Point defects in crystals that contain nickel, computed outward shift of the neighbours, defect formation energy and maximum shift of a host atom

For 10 point defects in crystals that contain nickel, the outward shift of the neighbours, defect formation energy and maximum shift of a host atom were calculated with MACE-MPA-0 using MACE. The results are collected in the following table.

```
crystal     crystal structure                                                                             defect  mean outward shift of neighbours (Å)  defect formation energy (eV)  max. shift of a host atom (Å)
Ni20Sn3B6               Fm-3m                                        Ni vacancy (14-fold site), cell of 28 atoms                                 0.055                          0.95                          0.142
Ni2AsP                  P-6m2                                                        P vacancy, cell of 35 atoms                                 0.279                          0.85                          0.407
HfNi4As2             P4_2/mnm                                                Hf-on-Ni antisite, cell of 28 atoms                                 0.080                          0.24                          0.210
CoNi3              Cu3Au type                                                       Ni vacancy, cell of 31 atoms                                -0.026                          1.69                          0.026
FeNiB                    Ima2                                                        B vacancy, cell of 23 atoms                                -0.012                          1.11                          0.041
Ni3Si                  P4/mmm  Ni vacancy (site 1 of 2), +2% biaxial strain in the (001) plane, cell of 31 atoms                                -0.037                          0.76                          0.082
La2InNi2               P4/mbm                                                       In vacancy, cell of 29 atoms                                 0.056                          1.60                          0.273
Al2NiCu                P4/mmm                                                       Al vacancy, cell of 31 atoms                                -0.039                          1.43                          0.180
NiPd2IrGe2              P-4m2                                                Ge-on-Ir antisite, cell of 24 atoms                                 0.011                          1.09                          0.186
Fe2NiPt                  Cmmm                                                       Fe vacancy, cell of 31 atoms                                -0.018                          1.44                          0.064
```

In most cases, a crystal with a larger outward shift of the neighbours also has a larger maximum shift of a host atom. Comparing the B vacancy in FeNiB with the Al vacancy in Al2NiCu gives a counterexample. The outward shift of the neighbours is larger for the B vacancy in FeNiB (-0.012 Å against -0.039 Å), while the maximum shift of a host atom is smaller (0.041 Å against 0.180 Å). Of the crystals in the table, the P vacancy in Ni2AsP has the largest outward shift of the neighbours (0.279 Å) and the Al vacancy in Al2NiCu the smallest (-0.039 Å).

For the defect energies, the defects are neutral and atoms are exchanged with the pure elements.